# Crystals that contain gallium and their calculated mean nearest-neighbour distance and effective electron mass

The table below collects the mean nearest-neighbour distance and effective electron mass of 19 crystals that contain gallium, all of which were calculated at the LAK level with VASP 6.6.1.

```
crystal,mean nearest-neighbour distance (Å),electron mass (mₑ)
Ga3In2As5 (Imm2),2.528,0.035
Ga4SbAs2P (P-42m),2.485,0.059
GaIn3N4 (P3m1),2.099,0.061
Ga2InB2As5 (I-4m2),2.325,0.096
Al4GaAs5 (Cm),2.481,0.138
GaAlAs2 (P-4m2),2.485,0.171
AlGaInN3 (P3m1),1.955,0.175
Ga2InBN4 (Pm),1.788,0.205
GaP (wurtzite),2.390,0.210
Ga3AlN4 (P-43m),1.926,0.229
YGaN2 (P-4m2),2.094,0.244
ScGa2BN4 (Pm),1.780,0.275
AlGa2BN4 (Pm),1.757,0.298
ScGaO3 (R3m),2.051,0.303
GaAgO2 (R-3m),2.050,0.336
Y2GaInO6 (R3),2.098,0.369
Ga2BP3 (I-4m2),2.223,0.376
Li3Al2GaO6 (P31m),1.787,0.402
GaB2PN2 (P3m1),1.662,0.444
```

Of the crystals in the table, GaB2PN2 has the largest effective electron mass, at 0.444 mₑ, while Ga3In2As5 has the smallest, at 0.035 mₑ. Taken together, the entries show the mean nearest-neighbour distance falling as the effective electron mass grows in most cases, so that a larger effective electron mass mostly goes with a smaller mean nearest-neighbour distance. One departure from the trend concerns Ga2BP3 and Ga2InBN4. Although the effective electron mass of Ga2BP3 is larger, at 0.376 mₑ compared with 0.205 mₑ, its mean nearest-neighbour distance is larger, 2.223 Å against 1.788 Å.